For 19 silicon-doped crystals that contain carbon, the substitution energy and change in volume per atom given below were calculated with PET-MAD-S 1.6 using UPET 0.3.1.

```
crystal      crystal structure                      defect  substitution energy (eV)  change in volume (%)
Ti2AlC                P6_3/mmc  Si-doped, cell of 32 atoms                    -0.266                  -1.0
Ti5Al2C3                  R-3m  Si-doped, cell of 40 atoms                    -0.238                  -0.9
Ge3C                      P3m1  Si-doped, cell of 32 atoms                    -0.184                  -0.5
TiTaAlC                  P-3m1  Si-doped, cell of 32 atoms                    -0.064                  -1.0
V2AlC                 P6_3/mmc  Si-doped, cell of 32 atoms                    -0.022                  -0.7
V2GaC                 P6_3/mmc  Si-doped, cell of 32 atoms                     0.055                  -0.7
HfTa2AlC2                P-6m2  Si-doped, cell of 36 atoms                     0.109                  -0.6
Ti4AlGeC2                P-6m2  Si-doped, cell of 32 atoms                     0.109                  -0.4
Y2H2C                    P-3m1  Si-doped, cell of 30 atoms                     0.958                   4.4
TiMoCN                    P3m1  Si-doped, cell of 32 atoms                     2.063                   3.2
AlGaCO                    P3m1  Si-doped, cell of 36 atoms                     2.132                   2.2
Hf3Nb3Al2C4              P-3m1  Si-doped, cell of 36 atoms                     2.291                   2.5
Nb5C2N3                  P-6m2  Si-doped, cell of 40 atoms                     2.633                   2.4
Lu6ZnSnC2               P4/mmm  Si-doped, cell of 30 atoms                     2.639                   4.4
TaC                  rock salt  Si-doped, cell of 54 atoms                     3.029                   2.1
Ti3NbC4                   Pmmm  Si-doped, cell of 32 atoms                     3.066                   3.1
Ti2CN                   P4/mmm  Si-doped, cell of 32 atoms                     3.713                   3.2
Hf3CN2                   P-3m1  Si-doped, cell of 24 atoms                     3.903                   4.7
Ti8C5                     R-3m  Si-doped, cell of 26 atoms                     4.029                   3.6
```

Averaged over the 8 crystals that contain aluminium, the change in volume per atom is 0.0 %, compared with 2.7 % for the remaining entries. The substitution energy and the change in volume per atom tend to rise together in this table. One departure from the trend concerns Si-doped TaC and Si-doped Y2H2C. The substitution energy is 3.029 eV for Si-doped TaC and 0.958 eV for Si-doped Y2H2C, while the change in volume per atom is 2.1 % and 4.4 % respectively, so the change in volume per atom of Si-doped TaC is smaller.